Crystals that contain oxygen: density and band gap

Take 9 crystals that contain oxygen. Their density and band gap were worked out with r2SCAN in VASP, and that is what the table shows. Keep in mind that the mean atomic mass is fixed by the formula and isn't calculated.

```
crystal            density (g/cm³)  mean atomic mass (u)  band gap (eV)
SnPb3O (Pm-3m)                 9.8                 151.3           0.00
HgSnCO (R3m)                   8.6                  86.8           0.00
Ca8Bi3SbO2 (Amm2)              5.0                  78.7           1.23
Mg2Hg3O5 (Imm2)                8.3                  73.0           0.60
La3TaO7 (Cmcm)                 7.1                  64.5           3.94
NaTaO3 (R-3c)                  7.1                  50.4           3.21
Sc2SeO2 (I4/mmm)               4.5                  40.2           1.56
ZrHfSi2O8 (Pmmm)               6.0                  37.8           2.48
Na3SeO4F (I4/mcm)              3.4                  25.7           4.38
```

If you sort by mean atomic mass, the band gaps tend to drop as you go, so a higher mean atomic mass mostly goes with a smaller band gap. Compare La3TaO7 with Sc2SeO2. The mean atomic mass is higher for La3TaO7 (64.5 u against 40.2 u), but the band gap of La3TaO7 is larger (3.94 eV against 1.56 eV). Whether all of these crystals can be made is not something this kind of calculation shows, and some of them exist only on paper.